# Table of density of states near the Fermi level and mean nearest-neighbour distance for films that contain indium

Listed below are the calculated density of states near the Fermi level and mean nearest-neighbour distance of 8 films that contain indium. All values come from PBE calculations carried out in GPAW.

| crystal | crystal structure | film | DOS within 0.2 eV of the Fermi level (states/eV per atom) | mean nearest-neighbour distance (Å) |
|---|---|---|---|---|
| InSb2P3(11-20) | P-6m2 | 4.7 Å | 0.549 | 2.59 |
| Mg3Zn5In2(100) | – | 8 Å, In at the surface | 0.341 | 2.77 |
| Mg7In2Au3(0001) | – | 13 Å, In at the surface | 0.513 | 2.80 |
| InSe(110) | rock salt | 10.5 Å | 0.400 | 2.85 |
| InAg2(0001) | – | 8 Å, Ag at the surface | 0.389 | 2.92 |
| Al3In(100) | I4/mmm | 6.3 Å | 0.463 | 2.95 |
| InTe(001) | rock salt | 6.3 Å | 0.388 | 3.04 |
| InGe2(0001) | – | 8 Å, Ge at the surface | 0.675 | 3.07 |

In this set of crystals, the density of states near the Fermi level does not follow the mean nearest-neighbour distance in any recognizable way. Of all crystals listed, InGe2(0001) has the highest density of states near the Fermi level (0.675 states/eV per atom), while Mg3Zn5In2(100) has the lowest (0.341 states/eV per atom).